This table holds the mean nearest-neighbour distance, density and minimum direct gap of 15 crystals that contain aluminium, calculated with PBEsol in VASP 6.6.1. The mean atomic mass in the table is not a calculated result. It follows from the formula.

```
crystal,mean nearest-neighbour distance (Å),density (g/cm³),minimum direct gap (eV),mean atomic mass (u)
KAlF4 (Cmmm),1.927,2.706,6.648,23.7
LaYAl2O6 (Imm2),1.979,5.990,4.104,37.8
AlGaHgTe4 (I-4),2.662,6.070,1.097,115.4
Mg3Sc2Al3InO12 (Cm),1.934,3.986,3.656,26.2
Al2GaN3 (Pm),1.901,4.258,3.120,27.6
YSc2Al3N6 (P3m1),2.146,4.640,1.272,28.7
Al2CuAgTe4 (I-4),2.604,5.384,1.058,92.0
Al2InAs2P (Imm2),2.452,4.090,1.265,58.3
Al2In2BN5 (I-4m2),1.909,5.392,1.025,36.4
AlGa4InAs6 (P3m1),2.470,5.102,0.197,72.5
Al6AsP5 (P3m1),2.374,2.599,2.117,32.6
ScAlGa2N4 (R3m),2.106,5.785,1.950,33.4
Ba2LiAlO4 (P4/mmm),2.064,5.238,1.931,46.6
Al3Ga2SbAs4 (I-4m2),2.486,4.429,0.840,64.2
Al2GaBP4 (Cm),2.175,2.987,0.644,32.3
```

As a rule in this table, a larger mean nearest-neighbour distance goes together with a higher mean atomic mass. An exception is YSc2Al3N6: its mean nearest-neighbour distance is larger than that of Al2In2BN5 (2.146 Å against 1.909 Å), yet its mean atomic mass is lower (28.7 u against 36.4 u). Of all entries, AlGaHgTe4 comes out with the largest mean nearest-neighbour distance (2.662 Å). The smallest mean nearest-neighbour distance is that of Al2GaN3, at 1.901 Å.